### Computed net spin moments per atom for crystals that contain vanadium

This table brings together 18 crystals that contain vanadium and reports their net spin moments per atom, which we compute with PBE in CP2K 2026.2. The crystal structures rest on a relaxation with PBE+D3(BJ), carried out before the present calculations. The mean atomic mass does not come from the calculations but follows directly from the formula.

\begin{tabular}{lrrr}
\hline
crystal & structure & mean atomic mass (u) & net moment per atom (μB) \\
\hline
NbVW2S8 & Pmm2 & 64 & 0.11 \\
VRe3Se3S5 & P3m1 & 84 & 0.00 \\
VSeS & P-3m1 & 54 & 0.29 \\
VWMo2Se8 & P-6m2 & 88 & 0.07 \\
Hf3VSe4S4 & P-3m1 & 86 & 0.09 \\
VMo3Se4S4 & P3m1 & 65 & 0.07 \\
VSbF8 & C2/m & 32 & 0.10 \\
HfVSe4 & P2/m & 91 & 0.19 \\
VTeSe & R3m & 86 & 0.28 \\
VWTeS3 & P3m1 & 76 & 0.12 \\
VBiTe4 & P-6m2 & 128 & 0.15 \\
NbVSn2Te8 & P2/m & 117 & 0.16 \\
NbV3Se4S4 & P-6m2 & 57 & 0.21 \\
VSn2Te3Se3 & P3m1 & 101 & 0.15 \\
V2W2Se7S & P3m1 & 88 & 0.14 \\
NbVW2Se4S4 & P-6m2 & 80 & 0.06 \\
VWSe2S2 & P3m1 & 76 & 0.13 \\
VSbCl8 & Cmmm & 46 & 0.00 \\
\hline
\end{tabular}

The mean atomic mass varies from crystal to crystal without any evident link to the net spin moment per atom.